We report the change in volume per atom and distance to the site's neighbours of 10 point defects in crystals that contain mercury. The values were obtained from PBE calculations in GPAW 26.7.0.

| crystal | crystal structure | defect | change in volume (%) | mean distance to neighbours (Å) |
|---|---|---|---|---|
| HgGeN2 | P3m1 | 25% Li | −5.6 | 2.065 |
| Hg5Te3Se2 | Imm2 | 10% Al | −0.8 | 2.579 |
| ZnCdHgS3 | P3m1 | 16.7% Ag | −0.7 | 2.520 |
| ZnHg4Te5 | R3m | As-doped, cell of 30 atoms | −1.7 | 2.614 |
| ZnHgTeSe | Pmm2 | 25% I | 3.4 | 3.024 |
| Cu2HgSiSe4 | I-4 | Al-doped, cell of 32 atoms | 0.3 | 2.430 |
| ZnCdHg2Te4 | Pmm2 | 25% As | −6.5 | 2.559 |
| Zn2Cd2HgS5 | R3m | Te-doped, cell of 30 atoms | 2.4 | 2.701 |
| Hg2PI | R3m | 25% Se | 1.8 | 2.781 |
| ZnHg2SeS2 | P3m1 | 25% Br | 5.9 | 2.972 |

Across the table, the distance to the site's neighbours spans from 2.065 Å for HgGeN2 with 25% Li up to 3.024 Å for ZnHgTeSe with 25% I. On the whole, the change in volume per atom and the distance to the site's neighbours rise together, with a larger change in volume per atom mostly matching a larger distance to the site's neighbours. The tendency does not hold for Al-doped Cu2HgSiSe4 and As-doped ZnHg4Te5. Although Al-doped Cu2HgSiSe4 has a larger change in volume per atom, 0.3 % compared with −1.7 %, its distance to the site's neighbours of 2.430 Å is smaller than the 2.614 Å of As-doped ZnHg4Te5. Separating the 6 crystals that contain zinc from the rest gives mean distance to the site's neighbours values of 2.732 Å and 2.464 Å, respectively.